# Films that contain sodium and their surface energy, ionisation energy and band gap

Each row is one of 12 films that contain sodium. The columns give the surface energy, ionisation energy and band gap. These are calculated values (PBE, GPAW 26.7.0).

```
crystal           crystal structure    film  surface energy (J/m²)  ionisation energy (eV)  band gap (eV)
Na2PtC2(11-20)                P-3m1   9.1 Å                  0.409                     3.5           0.18
NaSrP(10-10)                  P-62m  13.3 Å                  0.672                     2.7           0.57
NaAlAsI(110)                   Fmmm  14.7 Å                  0.219                     4.3           0.59
Na3Li3Sb2(11-20)               P3m1  12.7 Å                  0.333                     3.6           0.76
NaAuO2(100)                    C2/m   6.0 Å                  0.185                     5.7           1.13
NaBiSe2(001)                  Fd-3m   6.0 Å                  0.168                     4.9           1.65
NaLiSiH6(110)                 F-43m   7.5 Å                  0.326                     4.6           1.68
NaNO2(010)                     Imm2   8.2 Å                  0.313                     6.2           1.81
Na4ZrCO6(100)                    C2   4.7 Å                  0.519                     4.1           2.45
NaC(110)                   I4_1/acd  12.0 Å                  0.428                     4.9           3.23
CsNaF2(11-20)                  R-3m   5.7 Å                  0.189                     5.1           4.02
NaF(001)                  rock salt  11.7 Å                  0.265                     6.8           5.66
```

Compare the ionisation energy and band gap columns. Mostly, where the ionisation energy is higher, the band gap is larger too. Compare NaAuO2(100) (ionisation energy 5.7 eV, band gap 1.13 eV) with Na4ZrCO6(100) (ionisation energy 4.1 eV, band gap 2.45 eV). NaAuO2(100) has the higher ionisation energy, yet the smaller band gap.

NaNO2(010) and NaC(110) are also an exception. NaNO2(010) has the higher ionisation energy (6.2 eV against 4.9 eV). But its band gap is smaller: 1.81 eV against 3.23 eV. The band gap is largest for NaF(001) (5.66 eV) and smallest for Na2PtC2(11-20) (0.18 eV).